## Films with (11-20) faces that contain nickel: work function and surface energy

Listed here are 9 films with (11-20) faces that contain nickel with their work function and surface energy. All values were calculated with PBEsol in GPAW.

```
crystal             crystal structure   film  work function (eV)  surface energy (J/m²)
NiCuTeSe(11-20)                   R3m  3.7 Å               4.663                    0.4
NiPdBi2(11-20)                  P-3m1  8.4 Å               4.418                    0.9
NiAs(11-20)                 NiAs type  5.4 Å               4.878                    1.3
NiRuSi4(11-20)                   R-3m  5.8 Å               4.781                    1.5
Al2Ni(11-20)                    P-3m1  7.0 Å               4.337                    1.6
Al2GaNi2(11-20)                  P3m1  6.0 Å               4.737                    1.8
Co2NiMo2Si4(11-20)               P3m1  5.6 Å               4.584                    2.1
NiMoP2(11-20)                P6_3/mmc  5.0 Å               4.877                    2.1
VCoNiSi3(11-20)                   R3m  5.7 Å               4.730                    2.3
```

No clear connection between work function and surface energy appears in these data.